A look at volume per atom and Young's modulus in crystals that contain thorium

Calculations with r2SCAN+D3(BJ), run in the unnamed code, supplied the volume per atom and Young's modulus of the 7 crystals that contain thorium collected in the table below.

| crystal | volume per atom (Å³) | Young's modulus (GPa) |
|---|---|---|
| ThCaBr6 (Pmma) | 29.2 | 30.07 |
| ThSe3 (P2_1/m) | 29.1 | 42.33 |
| ThCa2HfBr12 (Pmm2) | 28.4 | 31.66 |
| ThSe2S (Pm) | 28.1 | 39.09 |
| Th2Se3S3 (Pm) | 27.5 | 43.10 |
| Th2SeS5 (Pm) | 26.4 | 41.39 |
| ThS3 (P2_1/m) | 25.6 | 47.28 |

ThS3 has the smallest volume per atom in the table (25.6 Å³), and ThCaBr6 the largest (29.2 Å³). Broadly speaking, a higher Young's modulus goes hand in hand with a smaller volume per atom in this table.

The comparison between ThSe3 and ThSe2S breaks the pattern. The Young's modulus is 42.33 GPa for ThSe3 and 39.09 GPa for ThSe2S, but the volume per atom of ThSe3, 29.1 Å³, is larger than the 28.1 Å³ found for ThSe2S. The 4 crystals in the table that contain sulfur have a mean volume per atom of 26.9 Å³, compared with 28.9 Å³ for the rest.